The table lists the density of states near the Fermi level and work function of 6 films that contain carbon. All values were calculated with PBEsol in VASP 6.6.1.

| crystal | crystal structure | film | DOS within 0.2 eV of the Fermi level (states/eV per atom) | work function (eV) |
|---|---|---|---|---|
| Zr2CN(11-20) | R-3m | 9.8 Å | 0.40 | 3.15 |
| Ta2Nb3CN4(110) | I4/mmm | 4.4 Å | 0.56 | 3.42 |
| TaNbC2(110) | – | 11 Å, Nb at the surface | 0.35 | 3.70 |
| Zr3Hf2C5(110) | – | 8 Å, Hf at the surface | 0.49 | 3.76 |
| Si3C(11-20) | R3m | 13.2 Å | 0.25 | 4.67 |
| SiGeC(010) | Imm2 | 5.1 Å | 0.42 | 5.07 |

Of all entries, the work function of SiGeC(010) is largest (5.07 eV). That of Zr2CN(11-20) is smallest (3.15 eV). Between density of states near the Fermi level and work function, no clear connection appears in this table.